For 15 films that contain phosphorus, the minimum direct gap and ionisation energy were calculated with PBE0@PBE, using GPAW, and are given below. Before these calculations, all structures had been relaxed with PBE.

| crystal | crystal structure | film | minimum direct gap (eV) | ionisation energy (eV) |
|---|---|---|---|---|
| RuP4(010) | P-1 | 13.2 Å | 1.690 | 5.966 |
| Al3As2P(11-20) | P3m1 | 6.0 Å | 1.777 | 6.245 |
| Al2GaAsP2(11-20) | P3m1 | 5.9 Å | 1.843 | 6.276 |
| Al3Ga2As2P3(100) | Imm2 | 5.9 Å | 1.927 | 6.237 |
| AlIn2As2P(010) | Cm | 8.4 Å | 2.549 | 5.945 |
| AlB2P3(110) | Cmc2_1 | 15.5 Å | 2.804 | 5.745 |
| LiZnP(110) | half-Heusler | 18.3 Å | 2.827 | 5.010 |
| Al3BP4(010) | Cm | 9.3 Å | 2.982 | 6.266 |
| Ga3As2P(100) | Imm2 | 4.0 Å | 3.260 | 6.146 |
| AlIn2AsP2(11-20) | P3m1 | 4.2 Å | 3.342 | 6.265 |
| GaInP2(11-20) | R3m | 4.1 Å | 3.445 | 6.314 |
| AlGa2InP4(010) | Cm | 4.0 Å | 3.544 | 6.474 |
| LiPS3(110) | C2/m | 16.9 Å | 3.913 | 7.516 |
| AlGa2P2N(010) | Cm | 3.7 Å | 4.156 | 6.750 |
| AlPO4(001) | P2_1 | 9.0 Å | 6.522 | 9.543 |

The calculated ionisation energy was highest for AlPO4(001) (9.543 eV) and lowest for LiZnP(110) (5.010 eV). Where the ionisation energy was higher, the minimum direct gap was usually larger too. The tendency did not hold for Al3As2P(11-20) and LiZnP(110). Al3As2P(11-20) had an ionisation energy of 6.245 eV and a minimum direct gap of 1.777 eV, while LiZnP(110) had 5.010 eV and 2.827 eV, so the higher ionisation energy came with the smaller minimum direct gap.